So what we're looking at is lattice parameter b, lattice parameter a and minimum direct gap for 6 crystals of space group Amm2 that contain arsenic, all calculated with r2SCAN+D3(BJ)-ATM in the unnamed code.

| crystal | b (Å) | a (Å) | minimum direct gap (eV) |
|---|---|---|---|
| GaIn3As3P | 8.383 | 4.19 | 0.39 |
| AlGa2InAs4 | 8.140 | 4.07 | 0.89 |
| Al4SbAs2P | 8.118 | 4.05 | 1.05 |
| Ga4SbAs2P | 8.088 | 4.04 | 0.23 |
| GaAl3As4 | 7.999 | 4.00 | 1.61 |
| Ga3InAsP3 | 7.922 | 3.95 | 1.38 |

The lattice parameter a spans from 3.95 Å for Ga3InAsP3 up to 4.19 Å for GaIn3As3P. Every crystal keeps its position whether you sort by lattice parameter b or by lattice parameter a.